# A table of shear modulus, volume per atom and bulk modulus for crystals that contain silicon

Consider the 12 crystals that contain silicon in the table below, whose shear modulus, volume per atom and bulk modulus have been obtained from PET-OMat-S calculations run in UPET 0.3.1. Only the mean atomic mass does not stem from the calculations, since the formula already determines it.

```
crystal	structure	shear modulus (GPa)	mean atomic mass (u)	volume per atom (Å³)	bulk modulus (GPa)
Hf2TiSiO8	I-4m2	76.69	46.7	11.658	207.51
VW3Si8	C2/m	154.02	68.9	13.498	203.28
Si5SnC6	P31m	158.91	27.6	11.330	191.70
Co3IrSi4	Pm	93.89	60.2	12.412	190.97
WMoSi2Ge2	P4mm	139.59	80.2	14.490	181.70
Ni2Pt2SiGe3	I4mm	41.27	94.2	14.566	139.03
NiPdSiGe	Pmm2	50.06	66.5	13.869	138.40
TiCoNi3Si10	R3m	53.81	37.6	13.852	137.68
TaAl5Si2C4	P-3m1	54.22	35.0	12.218	125.79
ZnSiAsP	Cc	48.57	49.8	20.705	75.56
Si6Ge7Sn	R3	47.66	56.8	22.868	67.30
Si2GeSn	Pmm2	39.44	61.9	24.696	61.53
```

The volume per atom ranges from 11.330 Å³ for Si5SnC6 up to 24.696 Å³ for Si2GeSn. As a rule, though not without exceptions, a larger volume per atom goes together with a lower shear modulus in this table.

One exception is VW3Si8 compared with Hf2TiSiO8. Its volume per atom of 13.498 Å³ exceeds the 11.658 Å³ of Hf2TiSiO8, while its shear modulus of 154.02 GPa is higher than the 76.69 GPa of Hf2TiSiO8. Compare WMoSi2Ge2 and Ni2Pt2SiGe3. Their volume per atom is almost equal (14.490 Å³ and 14.566 Å³), while the shear modulus is 139.59 GPa for the first and 41.27 GPa for the second.